## Calculated minimum direct gaps for crystals of three elements

Below are the minimum direct gaps of 8 crystals of three elements. They were calculated with ABINIT 10.8.3, using G0W0@PBE. All structures used here had been relaxed beforehand with PBE+D3(BJ). Mean atomic masses were taken from the formulas and did not come from the calculations.

```
crystal  structure  mean atomic mass (u)  minimum direct gap (eV)
K3HI2       P4/mmm                    62                     5.82
Cs3HI2      P4/mmm                   109                     4.94
AlBN2        P-6m2                    16                     3.74
Hf2SeS3       P3m1                    89                     2.30
InAuBr4       C2/m                   105                     1.69
HfSeS         P2/m                    97                     1.39
TiAsCl        P3m1                    53                     1.29
MoTeSe       P-6m2                   101                     1.01
```

In these results, mean atomic mass and minimum direct gap did not appear to be related in any clear way.